Table of Fermi velocities for crystals of two elements

This entry collects the Fermi velocities of 14 crystals of two elements. The values are results of PBE+SOC calculations performed with FLEUR. Structural relaxation preceded these calculations and was carried out with PBE. The mean atomic mass is not a result of the calculations. It follows directly from the chemical formula.

```
crystal           mean atomic mass (u)  mean Fermi velocity (×10⁵ m/s)
LiIn (CsCl type)                    61                            11.9
HfN (rock salt)                     96                            10.7
CaIn (CsCl type)                    77                             8.6
NbC (rock salt)                     52                             8.0
TiRu (CsCl type)                    74                             7.0
YBi (rock salt)                    149                             6.9
ZrC (rock salt)                     52                             5.4
AlRu (CsCl type)                    64                             5.4
VC (rock salt)                      31                             4.6
ScGe (Cmcm)                         59                             4.3
CaGe (Cmcm)                         56                             4.2
BaGe (Cmcm)                        105                             3.6
NiRu (R-3m)                         80                             3.5
TiGe (P6_3/mmc)                     60                             3.4
```

The values of Fermi velocity lie between 3.4 ×10⁵ m/s, found for TiGe, and 11.9 ×10⁵ m/s, found for LiIn. Within this set of crystals, the mean atomic mass shows no evident dependence on the Fermi velocity.